Density, bulk modulus and shear modulus across crystals of three elements

We collect here the density, bulk modulus and shear modulus of 7 crystals of three elements. WC calculations in SIESTA 5.4.2 provide every value.

| crystal | density (g/cm³) | bulk modulus (GPa) | shear modulus (GPa) |
|---|---|---|---|
| Li8Se3S (Pm-3m) | 2.58 | 35.32 | 26.46 |
| CaMg2Bi2 (P-3m1) | 5.62 | 38.62 | 24.49 |
| CdSnSb2 (I-42d) | 5.65 | 42.55 | 17.56 |
| CuAgI2 (P-4m2) | 5.94 | 44.19 | 6.87 |
| AlAgTe2 (I-42d) | 5.39 | 53.02 | 15.53 |
| LaSnPb2 (P4/mmm) | 9.70 | 56.70 | 24.89 |
| Hf2CN (P4/mmm) | 13.41 | 275.25 | 201.78 |

The table shows a tendency for the bulk modulus to increase along with the density. One exception involves CdSnSb2 and AlAgTe2. Although CdSnSb2 has the higher density, with 5.65 g/cm³ against 5.39 g/cm³, its bulk modulus of 42.55 GPa is lower than that of AlAgTe2, 53.02 GPa. Li8Se3S has the lowest density of the set and Hf2CN the highest, with 2.58 g/cm³ and 13.41 g/cm³.